# Calculated values of Young's modulus and density for a set of crystals of space group Cm

We ran MACE-MPA-0 calculations in MACE 0.3.16 for 8 crystals of space group Cm, and the table shows the resulting Young's modulus and density. Keep in mind that these results say nothing about whether each crystal can be made. Some are known only from calculations.

| crystal | Young's modulus (GPa) | density (g/cm³) |
|---|---|---|
| Mg5HgTeSe4S | 42 | 3.9 |
| Si2Ge2SnPb | 54 | 5.5 |
| AlGa2In2Sb3As2 | 59 | 5.1 |
| Mg3Zn2CuO6 | 100 | 4.1 |
| Y2Al3GaN6 | 153 | 4.4 |
| CoPd2Pt | 193 | 13.3 |
| Co2NiPt5Si8 | 209 | 10.2 |
| W4MoC5 | 598 | 14.4 |

Looking at density and Young's modulus side by side, most crystals with a higher density also show a higher Young's modulus. One exception is Si2Ge2SnPb. Its density is higher than that of Mg3Zn2CuO6 (5.5 g/cm³ against 4.1 g/cm³), yet its Young's modulus is lower (54 GPa against 100 GPa). Of all entries, Mg5HgTeSe4S has the lowest density and W4MoC5 the highest, at 3.9 g/cm³ and 14.4 g/cm³ respectively.